The values of minimum direct gaps in the table come from PBEsol calculations in VASP on 7 crystals that contain selenium. The crystal structures stem from an earlier r2SCAN+D3(BJ) relaxation. Unlike the other columns, the mean atomic mass depends only on the formula.

| crystal | structure | minimum direct gap (eV) | mean atomic mass (u) |
|---|---|---|---|
| ZrSn2Se2S4 | C2/m | 0.34 | 68.3 |
| HfSn2Se2S4 | C2/m | 0.46 | 78.0 |
| PtSn2Se2S4 | C2/m | 1.08 | 79.9 |
| WMoSe2S2 | Cm | 1.36 | 83.6 |
| Sn4Se7S | Cm | 0.73 | 88.3 |
| ZrHfSe4 | C2/m | 0.31 | 97.6 |
| WTeSe | Pm | 0.97 | 130.1 |

Sorting by the mean atomic mass leaves the minimum direct gap without any clear pattern.